Below are 9 crystals of three elements with their band gaps. The values were calculated with LDA, using Quantum ESPRESSO. The geometries come from a prior relaxation with PBEsol. Unlike the other columns, the mean atomic mass follows directly from the formula.

| crystal | structure | band gap (eV) | mean atomic mass (u) |
|---|---|---|---|
| TaNbN | P4/nmm | 0.000 | 96.0 |
| NiPt2Ru | P4/mmm | 0.000 | 137.5 |
| Al2CoCu | P4/mmm | 0.000 | 44.1 |
| ScInN2 | Pmma | 1.011 | 46.9 |
| Al5As3P2 | I-4m2 | 1.305 | 42.2 |
| Al3As2P | Imm2 | 1.318 | 43.6 |
| SiGeO4 | P6_3mc | 3.914 | 27.5 |
| YTaO4 | P2/c | 3.948 | 55.6 |
| MgSiO3 | Pnma | 5.822 | 20.1 |

- Of the crystals, 3 contain oxygen. Their mean band gap is 4.561 eV, that of the others 0.606 eV.
- Crystals with a higher mean atomic mass mostly have a smaller band gap, though not without exceptions.
- Compare YTaO4 with Al5As3P2: mean atomic mass 55.6 u against 42.2 u, band gap 3.948 eV against 1.305 eV. The mean atomic mass of YTaO4 is higher, and still its band gap is larger.